Crystals of space group R-3m that contain arsenic: calculated volume per atom, formation energy and density

The table lists the volume per atom, formation energy and density of 16 crystals of space group R-3m that contain arsenic, calculated with r2SCAN in the unnamed code. The mean atomic mass is fixed by the formula of each crystal.

| crystal | volume per atom (Å³) | formation energy (eV/atom) | density (g/cm³) | mean atomic mass (u) |
|---|---|---|---|---|
| Sn6As3P | 30.092 | 0.2805 | 5.34 | 96.80 |
| CsCd4As3 | 28.340 | -0.3573 | 5.91 | 100.91 |
| Mg6Sb3As | 27.444 | -0.4408 | 3.55 | 58.60 |
| Hg6As3P | 26.388 | 0.3609 | 9.18 | 145.93 |
| MgIn2As2 | 24.884 | -0.4110 | 5.39 | 80.76 |
| Mg6SbAs3 | 24.634 | -0.5571 | 3.32 | 49.24 |
| MgSn2As2 | 24.139 | -0.2666 | 5.66 | 82.31 |
| HgAsSe2 | 23.124 | -0.0202 | 7.78 | 108.36 |
| Sc2AsTe | 22.936 | -1.5325 | 5.29 | 73.11 |
| Sc2AsSe | 20.511 | -1.7838 | 4.93 | 60.95 |
| Zn6As3P | 19.539 | -0.0490 | 5.51 | 64.80 |
| Sc2AsS | 19.128 | -1.9042 | 4.27 | 49.22 |
| BaCu4As2 | 17.873 | -0.4028 | 7.19 | 77.34 |
| Ga2AsP | 17.829 | -0.0382 | 5.71 | 61.34 |
| Al2AsP | 17.107 | -0.3217 | 3.88 | 39.96 |
| Sc2AsO | 15.420 | -2.1557 | 4.87 | 45.21 |

Of all entries, Hg6As3P has the highest formation energy (0.3609 eV/atom) and Sc2AsO the lowest formation energy (-2.1557 eV/atom). Crystals with a higher formation energy tend to have a higher mean atomic mass. Al2AsP has a higher formation energy than Sc2AsTe, -0.3217 eV/atom against -1.5325 eV/atom. Its mean atomic mass is nevertheless lower, 39.96 u against 73.11 u. The series Sc2AsO -2.1557 eV/atom, Sc2AsS -1.9042 eV/atom, Sc2AsSe -1.7838 eV/atom, Sc2AsTe -1.5325 eV/atom shows a formation energy that rises with every step down the group. Crystals that contain scandium, 4 in number, have a mean formation energy of -1.8440 eV/atom, while the rest average -0.1853 eV/atom.